The following table gives calculated density of states near the Fermi level and outward shift of the neighbours for 18 point defects in crystals that contain carbon. The calculations used r2SCAN as implemented in the unnamed code.

| crystal | crystal structure | defect | DOS within 0.4 eV of the Fermi level (states/eV per atom) | mean outward shift of neighbours (Å) |
|---|---|---|---|---|
| Hf5NbC6 | P-3m1 | C vacancy (site 1 of 3), cell of 47 atoms | 0.215 | 0.073 |
| Hf6Al2CN | C2/m | Al vacancy, cell of 29 atoms | 0.548 | -0.022 |
| Si7Ge2SnC6 | Pm | Sn-on-Si antisite (site 7 of 7), cell of 32 atoms | 0.094 | 0.156 |
| Zr2CN | P4/mmm | Zr vacancy (next to 4 C and 2 N), cell of 31 atoms | 0.211 | 0.097 |
| Si7Ge4C | Cm | Si vacancy (site 1 of 7), cell of 35 atoms | 0.165 | -0.390 |
| Hf3W3C5 | Cm | W vacancy (site 2 of 2), cell of 32 atoms | 0.299 | 0.046 |
| TaC | rock salt | Ta vacancy, cell of 31 atoms | 0.302 | 0.026 |
| Ta3Nb2C5 | R-3m | Nb vacancy, cell of 39 atoms | 0.288 | 0.038 |
| Ti4Al2WC3 | R3m | Al vacancy (next to 6 Al and 6 Ti), cell of 39 atoms | 0.424 | 0.002 |
| HfTi3CN3 | R3m | Hf vacancy, cell of 31 atoms | 0.312 | 0.070 |
| TaMoC2 | P-6m2 | Mo vacancy, cell of 35 atoms | 0.423 | 0.176 |
| HfTi2CN2 | Imm2 | N vacancy (site 1 of 2), cell of 29 atoms | 0.333 | 0.074 |
| Hf5TaCN5 | P3m1 | N vacancy (site 1 of 5), cell of 35 atoms | 0.281 | -0.070 |
| GePb4C3 | P-4m2 | C-on-Pb antisite (next to 2 C), cell of 32 atoms | 0.191 | -0.470 |
| TiWSi3C5 | P3m1 | C vacancy (next to 1 Si and 3 Ti), cell of 39 atoms | 0.310 | -0.092 |
| HfTa2C3 | Immm | Hf vacancy, cell of 29 atoms | 0.224 | 0.043 |
| TiTaCN | R3m | N-on-C antisite, cell of 28 atoms | 0.331 | 0.025 |
| TaNbC2 | R-3m | Nb vacancy, cell of 27 atoms | 0.264 | 0.038 |

No consistent trend connects the outward shift of the neighbours with the density of states near the Fermi level in this table. The density of states near the Fermi level ranges from 0.094 states/eV per atom for the Sn-on-Si antisite in Si7Ge2SnC6 to 0.548 states/eV per atom for the Al vacancy in Hf6Al2CN. Averaged over the 3 crystals that contain germanium, the density of states near the Fermi level is 0.150 states/eV per atom, compared with 0.318 states/eV per atom for the remaining entries.